Using Quantum ESPRESSO 7.5 with PBEsol, we calculated the minimum direct gap, density and volume per atom of 11 crystals of space group R3m. The table summarizes the values.

| crystal | minimum direct gap (eV) | density (g/cm³) | volume per atom (Å³) |
|---|---|---|---|
| HfPbO3 | 3.0 | 10.1 | 14.234 |
| HfC | 0.6 | 10.1 | 15.659 |
| ScGa2InN4 | 1.7 | 6.9 | 10.621 |
| Si3Ge2C5 | 2.9 | 4.4 | 10.939 |
| MgScGaO4 | 3.3 | 4.3 | 11.190 |
| LiGaO2 | 0.9 | 4.2 | 10.805 |
| MgTe | 2.4 | 3.8 | 33.381 |
| MgCdS2 | 1.8 | 3.5 | 23.647 |
| Si7Ge3 | 0.9 | 3.3 | 20.784 |
| Mg2TeS | 1.4 | 3.1 | 27.513 |
| KS3Cl | 1.5 | 2.0 | 27.684 |

Taking the 3 crystals that contain sulfur as one group, their mean density is 2.9 g/cm³. The remaining crystals have a mean of 5.9 g/cm³. The volume per atom and the density mostly move in opposite directions. A crystal with a larger volume per atom usually has a lower density. One exception: HfC has a larger volume per atom than LiGaO2 (15.659 Å³ against 10.805 Å³), while the density of HfC is higher (10.1 g/cm³ against 4.2 g/cm³). HfC has more volume per atom than LiGaO2, which on its own would lower its density. Its atoms, however, are heavier on average: 95.3 u for HfC against 27.2 u for LiGaO2. Because density is the ratio of these two quantities, the mass difference decides the comparison in favour of HfC.